### Work function, mean nearest-neighbour distance and net spin moment per atom of sheets that contain iodine

rev-vdW-DF2 calculations in VASP 6.6.1 supply the work function, mean nearest-neighbour distance and net spin moment per atom for the 8 sheets that contain iodine of this table.

| crystal | form | work function (eV) | mean nearest-neighbour distance (Å) | net moment per atom (μB) |
|---|---|---|---|---|
| CoI2O8 | single layer | 8.1 | 1.83 | 0.051 |
| MnBi2P2I2 | single layer | 4.9 | 2.89 | 0.709 |
| NiI2 | 3 layers | 5.3 | 2.72 | 0.659 |
| FeI2 | 3 layers | 5.1 | 2.80 | 1.333 |
| CoNiI4 | 2 layers | 5.0 | 2.66 | 0.477 |
| FeCuI4 | 2 layers | 5.5 | 2.73 | 0.762 |
| LiFeI4 | single layer | 5.9 | 2.77 | 0.737 |
| CoI2 | parallel, I over a deeper I | 4.8 | 2.65 | 0.333 |

A larger net spin moment per atom mostly goes with a larger mean nearest-neighbour distance. FeCuI4 has a larger net spin moment per atom than MnBi2P2I2 (0.762 μB against 0.709 μB). Its mean nearest-neighbour distance, at 2.73 Å, is nevertheless smaller than the 2.89 Å of MnBi2P2I2. FeI2 has the largest net spin moment per atom in the table (1.333 μB). The smallest belongs to CoI2O8 (0.051 μB).